**Ionisation energy, band gap and electron affinity of films that contain cadmium**

Using VASP 6.6.1 with rSCAN, we computed the ionisation energy, band gap and electron affinity of 7 films that contain cadmium. The table gives the values. The structures used here had been relaxed beforehand with PBEsol.

| crystal | crystal structure | film | ionisation energy (eV) | band gap (eV) | electron affinity (eV) |
|---|---|---|---|---|---|
| ZnCd3Se4(010) | Cm | 4.2 Å | 6.219 | 2.63 | 3.59 |
| CdSe(10-10) | wurtzite | 7.5 Å | 5.970 | 1.72 | 4.25 |
| ZnCd2Hg2S5(100) | Imm2 | 6.1 Å | 5.920 | 1.55 | 4.37 |
| CdHgSeS(11-20) | – | 8 Å, Se at the surface | 6.045 | 1.65 | 4.39 |
| Cd2HgSeS2(11-20) | P3m1 | 8.4 Å | 6.014 | 1.56 | 4.45 |
| CdHgS2(11-20) | – | 8 Å, S at the surface | 6.209 | 1.71 | 4.50 |
| V2Cd2O7(110) | C2/m | 10.9 Å | 7.577 | 2.97 | 4.61 |

There was a general trend in the table for the band gap to be larger when the ionisation energy was higher. Comparing CdHgSeS(11-20) with CdSe(10-10) gave an exception. CdHgSeS(11-20) had a higher ionisation energy, 6.045 eV against 5.970 eV, and still a band gap that was smaller, 1.65 eV against 1.72 eV.

We split the table into the 4 crystals that contain sulfur and the rest. Their mean ionisation energies were 6.047 eV and 6.589 eV. The ionisation energy hardly separated ZnCd3Se4(010) (6.219 eV) from CdHgS2(11-20) (6.209 eV). The band gap did: 2.63 eV for ZnCd3Se4(010), 1.71 eV for CdHgS2(11-20).